# Sheets that contain selenium: ionisation energy and band gap

This table summarises the ionisation energy and band gap of 11 sheets that contain selenium. The values are not measured but were calculated with PBE in GPAW. The geometries were not optimised in this step, having previously been relaxed with rev-vdW-DF2.

```
crystal                             form  ionisation energy (eV)  band gap (eV)
Ge2SeS                          4 layers                   4.681           1.11
ZrSe2                           3 layers                   5.490           0.20
GaSe                            2 layers                   5.496           1.48
SnSe                            3 layers                   4.272           0.75
WSe2       turned 180°, Se over a hollow                   5.009           1.48
B2SeC                           3 layers                   3.843           0.23
MnGeP2Se6                       2 layers                   4.942           0.58
Sb4Te3Se3                   single layer                   4.947           0.65
PtSnP2Se6                   single layer                   5.149           0.99
MoSe2                           4 layers                   5.028           0.95
ZrSn2Se6                    single layer                   5.707           0.20
```

Although the ionisation energy of WSe2 (5.009 eV) is close to that of Sb4Te3Se3 (4.947 eV), their band gap differs markedly: 1.48 eV against 0.65 eV. No clear relation between the ionisation energy and the band gap is evident in this table.